Elemental crystals: Young's modulus and mean nearest-neighbour distance

Calculations with PBEsol in CP2K gave the Young's modulus and mean nearest-neighbour distance of 13 elemental crystals, which are listed here.

| crystal | structure | Young's modulus (GPa) | mean nearest-neighbour distance (Å) |
|---|---|---|---|
| Pb | fcc | 32 | 3.5533 |
| Zr | hcp | 75 | 3.1653 |
| Sb | R-3m | 64 | 2.9667 |
| Hf | P6/mmm | 162 | 2.9267 |
| Nb | bcc | 89 | 2.8433 |
| Al | P6_3/mmc | 77 | 2.8389 |
| W | bcc | 411 | 2.7326 |
| Ir | fcc | 626 | 2.7072 |
| Ru | hcp | 537 | 2.6437 |
| V | bcc | 98 | 2.5673 |
| Mn | fcc | 339 | 2.4612 |
| Cr | bcc | 355 | 2.4358 |
| Fe | hcp | 516 | 2.3827 |

The highest Young's modulus in the table belongs to Ir, at 626 GPa. The lowest Young's modulus belongs to Pb, at 32 GPa. Across the table, the Young's modulus generally falls as the mean nearest-neighbour distance rises. The tendency does not hold for Ir and Cr. The mean nearest-neighbour distance of Ir is larger, 2.7072 Å against 2.4358 Å, but its Young's modulus, 626 GPa, is higher than that of Cr, 355 GPa.